Listed below are 8 crystals of space group Pnma with their net spin moments per atom. The values were calculated in GPAW 26.7.0 at the PBEsol level. The geometries used here came from an earlier relaxation with PBE. The mean atomic mass in the table was not a result of the calculations but followed from the formula.

\begin{tabular}{lrr}
\hline
crystal & net moment per atom (μB) & mean atomic mass (u) \\
\hline
MnCoSi & 1.10 & 47.3 \\
MnCoP & 0.98 & 48.3 \\
MnNiP & 0.72 & 48.2 \\
FeB & 0.58 & 33.3 \\
VO2 & 0.33 & 27.6 \\
FeP & 0.00 & 43.4 \\
FeAs & 0.00 & 65.4 \\
MnAs & 0.00 & 64.9 \\
\hline
\end{tabular}

A mean net spin moment per atom of 0.70 μB was found for the 4 crystals that contain manganese, compared with 0.23 μB for the remaining ones. No clear relation between the mean atomic mass and the net spin moment per atom was seen in this table.